For 15 point defects in crystals that contain indium, the table gives the outward shift of the neighbours and maximum shift of a host atom as r2SCAN calculations in VASP yield them.

<table>
<tr><th>crystal</th><th>crystal structure</th><th>defect</th><th>mean outward shift of neighbours (Å)</th><th>max. shift of a host atom (Å)</th></tr>
<tr><td>Ga3In2Sb2P3</td><td>R3m</td><td>P-on-Sb antisite (next to 3 Ga and 1 In), cell of 30 atoms</td><td>−0.20</td><td>0.273</td></tr>
<tr><td>SrInSn</td><td>P6_3/mmc</td><td>Sn vacancy, cell of 35 atoms</td><td>−0.39</td><td>0.540</td></tr>
<tr><td>Al2InP3</td><td>Pmm2</td><td>P vacancy (site 4 of 4), cell of 23 atoms</td><td>−0.11</td><td>0.153</td></tr>
<tr><td>In2SbAs</td><td>P3m1</td><td>As-on-Sb antisite, cell of 36 atoms</td><td>−0.13</td><td>0.146</td></tr>
<tr><td>AlGa4InSb6</td><td>P3m1</td><td>Ga vacancy (site 1 of 4), cell of 35 atoms</td><td>−0.24</td><td>0.338</td></tr>
<tr><td>GaIn3Sb3P</td><td>Amm2</td><td>P vacancy, cell of 31 atoms</td><td>−0.24</td><td>0.518</td></tr>
<tr><td>LiInTe2</td><td>I-42d</td><td>Li-on-In antisite, cell of 32 atoms</td><td>−0.03</td><td>0.076</td></tr>
<tr><td>YSc2In3N6</td><td>Cm</td><td>Sc vacancy (site 1 of 2), cell of 23 atoms</td><td>0.17</td><td>0.215</td></tr>
<tr><td>AlInCdTe4</td><td>I-4</td><td>Cd vacancy, cell of 34 atoms</td><td>−0.27</td><td>0.297</td></tr>
<tr><td>Li3In</td><td>I4/mmm</td><td>Li vacancy (site 2 of 2), cell of 31 atoms</td><td>−0.04</td><td>0.076</td></tr>
<tr><td>Sc2AlInN4</td><td>P2/m</td><td>In vacancy, cell of 31 atoms</td><td>0.06</td><td>0.123</td></tr>
<tr><td>AlGaIn2P4</td><td>P3m1</td><td>Al-on-In antisite (site 1 of 2), cell of 32 atoms</td><td>−0.13</td><td>0.148</td></tr>
<tr><td>Al2GaInO6</td><td>Cm</td><td>O vacancy (next to 2 Ga and 1 In), cell of 29 atoms</td><td>−0.12</td><td>0.533</td></tr>
<tr><td>InAlSb2</td><td>P3m1</td><td>In-on-Al antisite, cell of 36 atoms</td><td>0.12</td><td>0.126</td></tr>
<tr><td>Zn2In2S5</td><td>–</td><td>In vacancy (4-fold site), sheet, cell of 35 atoms</td><td>−0.22</td><td>0.382</td></tr>
</table>

A larger outward shift of the neighbours usually goes with a smaller maximum shift of a host atom, although the trend is not strict. The Sc vacancy in YSc2In3N6 and the Li vacancy in Li3In run against this trend: the Sc vacancy in YSc2In3N6 has the larger outward shift of the neighbours (0.17 Å against −0.04 Å), yet its maximum shift of a host atom is larger, 0.215 Å against 0.076 Å. Another pair runs against the tendency. Although the O vacancy in Al2GaInO6 shows the larger outward shift of the neighbours (−0.12 Å, compared with −0.27 Å for the Cd vacancy in AlInCdTe4), its maximum shift of a host atom of 0.533 Å is larger than that of the Cd vacancy in AlInCdTe4 (0.297 Å). The Sc vacancy in YSc2In3N6 has the largest outward shift of the neighbours in the table, 0.17 Å, and the Sn vacancy in SrInSn the smallest, −0.39 Å.